For 10 crystals of space group I4/mmm, the table reports volume per atom and density as obtained from calculations with SevenNet-0. These calculations were carried out in SevenNet 0.13.0. Unlike the other columns, the mean atomic mass comes from the formula alone.

```
crystal   volume per atom (Å³)  mean atomic mass (u)  density (g/cm³)
TlCu2Se2                21.382                  97.9            7.602
BaFe2As2                20.029                  79.8            6.614
BaCo2As2                19.988                  81.0            6.730
SrFe2As2                18.409                  69.8            6.299
GdRu2Ge2                18.321                 100.9            9.148
CaFe2As2                16.736                  60.3            5.985
SrCo2P2                 16.712                  53.5            5.314
Sr2MnO4                 13.389                  42.0            5.212
Sr2SiO4                 12.288                  38.2            5.161
Ni2CuO3                  9.287                  38.2            6.822
```

In most cases, a higher density goes with a higher mean atomic mass. A counterexample is found in Ni2CuO3 and CaFe2As2. With 6.822 g/cm³ against 5.985 g/cm³, Ni2CuO3 has the higher density. With 38.2 u against 60.3 u, its mean atomic mass is still lower than that of CaFe2As2. Density equals mean atomic mass divided by volume per atom. For CaFe2As2 the volume per atom is 16.736 Å³, compared with 9.287 Å³ for Ni2CuO3. This larger volume outweighs the heavier atoms of CaFe2As2. CaFe2As2 is therefore the less dense crystal.